Calculated bulk modulus, Poisson's ratio and volume per atom for crystals of space group Imm2

The table below lists the bulk modulus, Poisson's ratio and volume per atom of 10 crystals of space group Imm2, calculated with PET-OMat-S in UPET 0.3.1.

```
crystal     bulk modulus (GPa)  Poisson's ratio  volume per atom (Å³)
MgCdHg3Se5                42.6             0.34                29.815
Mg3TeSeS                  43.8             0.34                27.860
MgZnCd2Se4                46.3             0.33                27.531
MgCd2Se2S                 47.3             0.35                27.494
ZnCd2Hg2S5                54.3             0.35                25.177
Si2Ge3Sn                  60.4             0.22                24.491
NiPtMo                   244.2             0.31                13.914
ZrHf2CN2                 238.4             0.24                12.133
Hf2SiPbO8                187.2             0.32                11.930
TaNbCrC3                 267.5             0.27                10.671
```

We can see a general tendency here: where the Poisson's ratio is higher, the bulk modulus is mostly lower. NiPtMo is one case that doesn't fit. Its Poisson's ratio of 0.31 is higher than the 0.22 of Si2Ge3Sn. Its bulk modulus of 244.2 GPa is higher than the 60.4 GPa of Si2Ge3Sn. Among the crystals, 4 contain cadmium. Their Poisson's ratio averages 0.34, and that of the others averages 0.28.